We ran PBE+D3 calculations in CP2K for 8 point defects in crystals that contain tellurium. The table shows the resulting substitution energy, change in volume per atom and distance to the site's neighbours.

```
crystal,crystal structure,defect,substitution energy (eV),change in volume (%),mean distance to neighbours (Å)
Sn2TeS3,R-3m,"Bi-doped, cell of 24 atoms",0.887,-0.57,3.11
Sn4Te3Se2S3,Pm,"Br-doped, cell of 24 atoms",-0.767,1.62,2.99
BiSbTe2Se,R3m,"P-doped, cell of 35 atoms",1.476,-1.47,2.95
Sn2TeSeS2,P3m1,"Sb-doped, −0.75% biaxial strain in the (0001) plane, cell of 24 atoms",-0.115,2.92,2.88
ZnSnTe2,R3m,"In-doped, cell of 28 atoms",0.339,1.24,2.85
CdTe,zinc blende,"Bi-doped, cell of 32 atoms",2.043,0.35,2.84
Sb2Te2S,P1,"Bi-doped, cell of 30 atoms",-0.208,1.15,2.84
GaAgTe2,I-42d,"Zn-doped, cell of 32 atoms",0.141,0.29,2.69
```

The change in volume per atom is largest for Sb-doped Sn2TeSeS2, with 2.92 %, and smallest for P-doped BiSbTe2Se, with -1.47 %. In most cases, the crystal with the larger change in volume per atom has the lower substitution energy.

The trend fails for Bi-doped CdTe and Bi-doped Sn2TeS3. Bi-doped CdTe has the larger change in volume per atom of the two, 0.35 % against -0.57 %. Still, its substitution energy is higher, at 2.043 eV against 0.887 eV. The 4 crystals that contain tin have a mean change in volume per atom of 1.30 %. For the others, the mean is 0.08 %. The energies refer to neutral defects. Atoms added or removed come from or go to the pure elements.